Formation energy and mean nearest-neighbour distance of crystals of two elements

What follows is a table of 9 crystals of two elements with their formation energy and mean nearest-neighbour distance. None of the values is measured. All were calculated at the PBEsol level using GPAW 26.7.0.

| crystal | structure | formation energy (eV/atom) | mean nearest-neighbour distance (Å) |
|---|---|---|---|
| Al2Cu | Immm | -0.0708 | 2.6771 |
| Si5Sn | I-4m2 | 0.0878 | 2.4052 |
| BeNi | CsCl type | -0.4854 | 2.2434 |
| Pt3Si2 | Cmcm | -0.6764 | 2.4833 |
| RbF | rock salt | -2.6572 | 2.8049 |
| Sr3Li | Fm-3m | 0.0946 | 3.8965 |
| PtRu9 | P-6m2 | 0.0052 | 2.6172 |
| Co2Ge | P6_3/mmc | -0.1512 | 2.3470 |
| Pt3Rh | Cu3Au type | -0.0031 | 2.7490 |

The mean nearest-neighbour distance and the formation energy do not appear to be connected in any evident way here. No crystal in the table exceeds Sr3Li in mean nearest-neighbour distance, which reaches 3.8965 Å there, and none falls below BeNi, at 2.2434 Å.